## Formation energies of crystals that contain aluminium

For 9 crystals that contain aluminium, we calculate the formation energies with PBEsol, running the calculations in GPAW, and collect the results in the table below. Unlike the other columns, the mean atomic mass needs no calculation beyond the formula itself.

```
crystal       structure  mean atomic mass (u)  formation energy (eV/atom)
TaAlGa2           I-4m2                  86.8                       -0.28
Al4Ga3Tl           R-3m                  65.2                        0.12
Al3Cu2AgO6         C2/m                  34.3                       -2.05
Al3In3Co2Ag2         Pm                  75.9                       -0.15
ScAlCdAg          F-43m                  73.1                       -0.26
Al5Ni2IrRu         Pmm2                  60.6                       -0.23
TiAl8Cu3           C222                  37.9                       -0.07
Al3CoNi2         P2_1/m                  42.9                       -0.64
Al6Si              C2/m                  27.1                        0.04
```

- The formation energy ranges from -2.05 eV/atom for Al3Cu2AgO6 up to 0.12 eV/atom for Al4Ga3Tl.
- The formation energy and the mean atomic mass show no clear relation in this table.
- On average, the formation energy comes to -0.82 eV/atom for the 3 crystals that contain silver and to -0.18 eV/atom for the rest.